## Band gap, ionisation energy and surface energy for a set of films that contain lanthanum

Calculations with PBE in GPAW 26.7.0 gave the band gap, ionisation energy and surface energy of the 8 films that contain lanthanum in this table.

```
crystal,crystal structure,film,band gap (eV),ionisation energy (eV),surface energy (J/m²)
La2MgTiO6(010),P2_1/c,11.3 Å,2.948,5.683,0.993
NaLaTi2O6(100),I-42m,8.2 Å,2.315,6.213,0.875
Ba2LaNbO6(010),C2/m,6.1 Å,2.235,4.580,0.824
Na2LaLuS4(010),C2/m,10.1 Å,2.110,4.710,0.737
LaAuO2(11-20),R-3m,5.8 Å,2.062,3.938,0.692
LaAgO2(11-20),R-3m,3.8 Å,2.752,4.742,0.545
LaNbSi2O8(100),I-4m2,10.4 Å,2.369,6.896,0.324
SrLaI4(001),C2/c,6.2 Å,0.370,2.952,0.210
```

The highest ionisation energy belongs to LaNbSi2O8(100), at 6.896 eV, and the lowest ionisation energy to SrLaI4(001), at 2.952 eV. Where the ionisation energy is higher, the band gap tends to be larger as well. The tendency does not hold for NaLaTi2O6(100) against LaAgO2(11-20). With an ionisation energy of 6.213 eV against 4.742 eV, NaLaTi2O6(100) still has a band gap of 2.315 eV, which is smaller than the 2.752 eV of LaAgO2(11-20). Likewise, LaNbSi2O8(100) has a higher ionisation energy than La2MgTiO6(010), 6.896 eV compared with 5.683 eV, and still its band gap is smaller, 2.369 eV compared with 2.948 eV.